# Values of Drude plasma energy, product of resistivity and mean free path and lattice parameter a in crystals with the bcc structure

This entry gives the calculated Drude plasma energy, product of resistivity and mean free path and lattice parameter a for 9 crystals with the bcc structure, obtained with r2SCAN in VASP 6.6.1.

| crystal | Drude plasma energy (eV) | resistivity × mean free path (×10⁻¹⁶ Ω m²) | a (Å) |
|---|---|---|---|
| K | 4.251 | 22.85 | 5.35 |
| Na | 6.038 | 14.53 | 4.26 |
| Li | 6.894 | 9.69 | 3.48 |
| Fe | 6.953 | 6.59 | 2.86 |
| V | 8.184 | 3.54 | 2.99 |
| Tl | 8.390 | 9.63 | 3.91 |
| Mo | 8.627 | 6.27 | 3.15 |
| Ta | 8.815 | 4.35 | 3.31 |
| Pb | 9.782 | 7.54 | 3.95 |

- At 5.35 Å, the lattice parameter a of K is the largest in the table. The smallest lattice parameter a belongs to Fe, with 2.86 Å.
- A larger lattice parameter a generally goes along with a larger product of resistivity and mean free path in this table, although the trend is not strict.
- Compared with Fe, Ta has a larger lattice parameter a (3.31 Å against 2.86 Å) and still a product of resistivity and mean free path that is smaller (4.35 ×10⁻¹⁶ Ω m² against 6.59 ×10⁻¹⁶ Ω m²).